# Band gaps of crystals of two elements

This table covers band gaps for 8 crystals of two elements. The numbers come from calculations. They were run in VASP 6.6.1 with PBEsol0. A separate method was used for the structures. They were relaxed with PBE first. The mean atomic mass is not a calculated result. It follows from the formula.

```
crystal              band gap (eV)  mean atomic mass (u)
BN (wurtzite)                7.177                    12
AlN (wurtzite)               6.087                    20
SnF2 (P4_12_12)              4.910                    52
K2Te (antifluorite)          3.483                    69
SnO2 (Pbcn)                  3.268                    50
SrTe2 (Pa-3)                 3.192                   114
TiO2 (fluorite)              3.145                    27
HgS (wurtzite)               0.904                   116
```

There is an inverse trend here. Where the band gap is larger, the mean atomic mass is mostly lower. K2Te and TiO2 break this trend. K2Te has the larger band gap of the two, 3.483 eV against 3.145 eV. Yet its mean atomic mass is higher: 69 u against 27 u. The top value of the band gap belongs to BN: 7.177 eV. The bottom value belongs to HgS: 0.904 eV. SrTe2 and TiO2 are close in band gap, with 3.192 eV and 3.145 eV. They differ clearly in mean atomic mass. The values are 114 u and 27 u.